Calculations with PBEsol in the unnamed code have now been completed for 7 crystals that contain silicon, and the table presents the resulting minimum optical phonon frequency, elastic constant C11, product of resistivity and mean free path and Drude plasma energy.

| crystal | structure | min. optical phonon at Γ (cm⁻¹) | C11 (GPa) | resistivity × mean free path (×10⁻¹⁶ Ω m²) | Drude plasma energy (eV) |
|---|---|---|---|---|---|
| Ti3MoSi2 | P-3m1 | 145.6 | 253 | 12.8 | 3.4 |
| NbSiC2 | R3m | 137.2 | 372 | 13.7 | 3.8 |
| NbNi2Si2 | I4/mmm | 161.6 | 284 | 14.0 | 3.6 |
| WSiC2 | R3m | 133.3 | 429 | 15.7 | 3.6 |
| MoSiC2 | R3m | 134.9 | 389 | 18.9 | 3.1 |
| VSiC2 | R3m | 167.7 | 404 | 13.7 | 3.4 |
| TaNi2Si2 | I4/mmm | 136.3 | 284 | 13.2 | 4.0 |

In general, the higher the elastic constant C11, the larger the product of resistivity and mean free path, with some exceptions. This does not hold for NbSiC2 and NbNi2Si2. The elastic constant C11 is 372 GPa for NbSiC2 and 284 GPa for NbNi2Si2, while the product of resistivity and mean free path is 13.7 ×10⁻¹⁶ Ω m² and 14.0 ×10⁻¹⁶ Ω m², so the product of resistivity and mean free path of NbSiC2 is smaller. The values of elastic constant C11 are bounded by those of WSiC2 and Ti3MoSi2, at 429 GPa and 253 GPa respectively. A distinction can be drawn between the 4 crystals that contain carbon, with a mean elastic constant C11 of 398 GPa, and the rest, with 274 GPa.